### Crystals that contain hafnium and their band gaps

The table holds calculated band gaps. It covers 10 crystals that contain hafnium. The calculations used vdW-DF-cx in VASP. Structures: relaxed first with PBE, a separate method. The mean atomic mass is taken directly from the formula.

```
crystal      structure  mean atomic mass (u)  band gap (eV)
Zr2HfTiO8          P-1                 44.73          2.442
Zr2HfTiO8        P-42m                 44.73          3.287
HfGeO4            Cmmm                 52.52          1.447
Sr2ZrHfO6         I4/m                 54.09          3.816
HfSiC2          P6_3mc                 57.65          1.017
HfVAlC           P-3m1                 67.11          0.000
ZrHfN2            C2/m                 74.43          0.000
Zr3HfSi2Ge2         Pm                 81.70          0.000
ZrHf6TiN8           Cm                 82.63          0.000
Hf4AlN3       P6_3/mmc                 97.87          0.000
```

As a rule, the band gap is smaller where the mean atomic mass is higher. The rule is not strict. Not every pair fits. For Sr2ZrHfO6 the mean atomic mass is 54.09 u and the band gap is 3.816 eV. For Zr2HfTiO8 (P-1) they are 44.73 u and 2.442 eV. The band gap of Sr2ZrHfO6 is larger, although its mean atomic mass is higher. Crystals that contain oxygen: 4 entries, mean band gap 2.748 eV. All others: mean band gap 0.169 eV.